Using PET-MAD-S 1.6 in UPET 0.3.1, we calculated the distance to the site's neighbours and change in volume per atom of 10 point defects in crystals that contain gold, and the results are collected in the table below.

| crystal | crystal structure | defect | mean distance to neighbours (Å) | change in volume (%) |
|---|---|---|---|---|
| AuSn | NiAs type | 25% Ga | 2.87 | 1.127 |
| Au | fcc | Si-doped, cell of 27 atoms | 2.89 | -0.561 |
| CuAu | P4/mmm | 25% Ag | 2.75 | -0.407 |
| TaAu3Te2S2 | Cmm2 | 12.5% Bi, −0.8% biaxial strain in the (010) plane | 2.78 | -0.024 |
| Au2Bi | cubic Laves | Ag-doped, cell of 24 atoms | 3.29 | -1.348 |
| Au5Sn | R32 | 12.5% Rh | 2.90 | -1.258 |
| Au2PTe3I2 | Pm | 8.33% Se, −1% biaxial strain in the (001) plane | 2.57 | -0.683 |
| AuPd | R-3m | In-doped, +0.8% biaxial strain in the (0001) plane, cell of 32 atoms | 2.86 | 0.800 |
| ThAl2Au2 | P4/nmm | Cd-doped, cell of 30 atoms | 2.69 | 1.126 |
| Cu5Au3Sn8 | P2/m | 12.5% Ga | 2.71 | -2.164 |

No crystal in the table has a change in volume per atom above that of AuSn with 25% Ga, which comes to 1.127 %, and none falls below that of Cu5Au3Sn8 with 12.5% Ga, at -2.164 %. The change in volume per atom and the distance to the site's neighbours show no clear relation to each other here.